The table below lists mean nearest-neighbour distance, ionisation energy and band gap for 7 sheets that contain oxygen. All values were calculated with PBE+D3(BJ) in VASP.

```
crystal          form  mean nearest-neighbour distance (Å)  ionisation energy (eV)  band gap (eV)
YIO          2 layers                                 2.61                     6.2           3.48
BiClO        2 layers                                 2.57                     7.5           2.69
WMoO4    single layer                                 2.04                     6.6           1.16
InClO    single layer                                 2.29                     7.6           2.63
PtO2         2 layers                                 2.05                     7.0           1.52
AsPO4    single layer                                 1.60                     8.7           4.35
AlClO    single layer                                 2.01                     7.8           5.91
```

In most cases, a larger mean nearest-neighbour distance goes with a lower ionisation energy. An exception: BiClO has a larger mean nearest-neighbour distance than WMoO4 (2.57 Å, 2.04 Å), but a higher ionisation energy (7.5 eV, 6.6 eV).